For 11 crystals that contain titanium, the table gives the bulk modulus and mean nearest-neighbour distance as calculated with PET-OMat-S in UPET.

| crystal | structure | bulk modulus (GPa) | mean nearest-neighbour distance (Å) |
|---|---|---|---|
| TiSiO4 | Cmmm | 239.69 | 1.84 |
| Ti2NbVO8 | Cmm2 | 177.13 | 1.93 |
| Y4Ti2MnCuO12 | P-1 | 153.69 | 2.03 |
| TiMo3C4 | P3m1 | 197.20 | 2.04 |
| ZrTi3Nb2N6 | P4/mmm | 262.58 | 2.13 |
| TiNiGe2 | Pmn2_1 | 111.34 | 2.47 |
| TiPdSi | half-Heusler | 152.45 | 2.54 |
| HfTi4Ta2VSi8 | Cmmm | 141.75 | 2.59 |
| TiNbAl12W2 | I4/mmm | 128.74 | 2.70 |
| TiNb2Al8 | C2/m | 118.37 | 2.72 |
| HfTi2Te3 | P-62c | 91.65 | 2.83 |

ZrTi3Nb2N6 has the highest bulk modulus in the table, 262.58 GPa, and HfTi2Te3 has the lowest bulk modulus, 91.65 GPa. The bulk modulus and the mean nearest-neighbour distance mostly move in opposite directions in this table. ZrTi3Nb2N6 and Ti2NbVO8 break the tendency. The bulk modulus is higher for ZrTi3Nb2N6 (262.58 GPa, against 177.13 GPa), while the mean nearest-neighbour distance is larger for ZrTi3Nb2N6 (2.13 Å, against 1.93 Å). For Y4Ti2MnCuO12 and TiPdSi, the bulk modulus is almost equal at 153.69 GPa and 152.45 GPa, whereas the mean nearest-neighbour distance comes to 2.03 Å and 2.54 Å.